**Calculated volume per atom and density for crystals that contain sulfur**

Using SevenNet 0.13.0 with SevenNet-0+D3(BJ), we computed the volume per atom and density of 10 crystals that contain sulfur. The table summarizes the results. Mean atomic mass is set by the formula alone and is not a calculated quantity.

| crystal | structure | mean atomic mass (u) | volume per atom (Å³) | density (g/cm³) |
|---|---|---|---|---|
| ZrSnS4 | P2/m | 56.36 | 21.8 | 4.29 |
| Ga2SeS | R3m | 62.62 | 22.9 | 4.54 |
| Sn2SeS3 | Pmc2_1 | 68.76 | 23.2 | 4.93 |
| Li2GePbS4 | I-4 | 52.74 | 22.9 | 3.82 |
| MoSeS | C2/m | 68.99 | 18.9 | 6.07 |
| Cu2HgGeS4 | I-42m | 66.07 | 19.7 | 5.58 |
| SnS2 | P6_3mc | 60.94 | 22.7 | 4.47 |
| Bi4Se3S3 | C2/m | 116.90 | 27.0 | 7.19 |
| Ga2SeS | P-6m2 | 62.62 | 22.9 | 4.54 |
| Cd2SeS | R3m | 83.96 | 27.0 | 5.17 |

Looking across the table, density and mean atomic mass mostly move together, a higher density usually meaning a higher mean atomic mass. Despite a density of 6.07 g/cm³, higher than the 5.17 g/cm³ of Cd2SeS, MoSeS has a mean atomic mass of 68.99 u, which is lower than the 83.96 u of Cd2SeS. More room per atom explains why Cd2SeS is less dense than MoSeS despite its heavier atoms. The volume per atom is 27.0 Å³ for Cd2SeS and 18.9 Å³ for MoSeS. Mean density: 5.41 g/cm³ for the 6 crystals that contain selenium, 4.54 g/cm³ for the others. Of all entries, Bi4Se3S3 has the highest density, at 7.19 g/cm³, and Li2GePbS4 the lowest, at 3.82 g/cm³.